### Computed change in volume per atom and distance to the site's neighbours for point defects in crystals that contain cadmium

The table lists change in volume per atom and distance to the site's neighbours for 13 point defects in crystals that contain cadmium, calculated with PBE in VASP 6.6.1.

| crystal | crystal structure | defect | change in volume (%) | mean distance to neighbours (Å) |
|---|---|---|---|---|
| MgCd2Se3 | P3m1 | I-doped, cell of 24 atoms | 4.09 | 3.051 |
| Mg3Zn2CdS6 | P3m1 | 16.7% I | 10.95 | 2.976 |
| Zn2Cd5HgSe8 | P3m1 | 20% Sb | 0.77 | 2.944 |
| Cs2CdPbCl6 | P4/mmm | Se-doped, cell of 40 atoms | 0.95 | 2.791 |
| CdSnSbP | R3m | Se-doped, cell of 28 atoms | 1.37 | 2.782 |
| Zn2Cd2TeS3 | P3m1 | Sb-doped, cell of 32 atoms | -0.70 | 2.708 |
| Zn2Cd4Te3Se3 | Cm | 25% Al | -1.48 | 2.586 |
| Zn2CdTe3 | P3m1 | 16.7% As | -4.32 | 2.585 |
| CdFeO2 | R-3m | 12.5% N | -0.05 | 2.213 |
| ZnCdO2 | R3m | N-doped, cell of 28 atoms | 0.05 | 2.120 |
| CdAl2O4 | spinel | Li-doped, cell of 28 atoms | -3.03 | 2.017 |
| Zn2CdO3 | P3m1 | Mg-doped, cell of 36 atoms | -0.08 | 2.014 |
| MgZnCd2O4 | P3m1 | Cu-doped, cell of 32 atoms | -2.26 | 2.005 |

Distance to the site's neighbours and change in volume per atom tend to rise together: where distance to the site's neighbours is larger, change in volume per atom is usually larger. Zn2CdTe3 with 16.7% As and Mg-doped Zn2CdO3 break the pattern. Distance to the site's neighbours: 2.585 Å for Zn2CdTe3 with 16.7% As, 2.014 Å for Mg-doped Zn2CdO3. Change in volume per atom: -4.32 % for Zn2CdTe3 with 16.7% As, -0.08 % for Mg-doped Zn2CdO3, so the change in volume per atom of Zn2CdTe3 with 16.7% As is smaller.

Distance to the site's neighbours is largest for I-doped MgCd2Se3, at 3.051 Å, and smallest for Cu-doped MgZnCd2O4, at 2.005 Å. Mg3Zn2CdS6 with 16.7% I (2.976 Å) and Zn2Cd5HgSe8 with 20% Sb (2.944 Å) are close in distance to the site's neighbours, yet their change in volume per atom is 10.95 % and 0.77 %. For the 5 crystals that contain oxygen, the mean distance to the site's neighbours comes to 2.074 Å. The other crystals give 2.803 Å.